## Band gap, mean nearest-neighbour distance and density of crystals of space group Cm that contain phosphorus

This entry collects the band gap, mean nearest-neighbour distance and density of 10 crystals of space group Cm that contain phosphorus. All values come from rev-vdW-DF2 calculations run in VASP.

| crystal | band gap (eV) | mean nearest-neighbour distance (Å) | density (g/cm³) |
|---|---|---|---|
| GaB5P2N4 | 0.7 | 1.58 | 2.624 |
| Al3B3PN5 | 1.1 | 1.61 | 2.446 |
| AlB3P2N2 | 0.8 | 1.75 | 3.059 |
| GaB3P2N2 | 0.5 | 1.76 | 3.872 |
| InB3P2N2 | 0.0 | 1.78 | 4.359 |
| Mn2P2Se3S3 | 0.7 | 2.20 | 3.880 |
| Al3PSeS2 | 1.4 | 2.32 | 2.640 |
| Fe2AsPSe6 | 0.0 | 2.33 | 5.578 |
| Mn2As3P2Br2Cl | 0.0 | 2.45 | 4.446 |
| Ga3Sb3As4P2 | 0.0 | 2.51 | 5.330 |

Going down the group, the band gap falls without interruption, as the series AlB3P2N2 0.8 eV, GaB3P2N2 0.5 eV, InB3P2N2 0.0 eV shows. There is a broad tendency for the density to move opposite to the band gap, so that a larger band gap mostly comes with a lower density. Not every pair follows it, however. For AlB3P2N2 the band gap is 0.8 eV and for GaB5P2N4 it is 0.7 eV, so AlB3P2N2 has the larger band gap, but its density of 3.059 g/cm³ is higher than the 2.624 g/cm³ found for GaB5P2N4. Averaged over the 3 crystals that contain aluminium, the band gap is 1.1 eV, against 0.3 eV for the rest.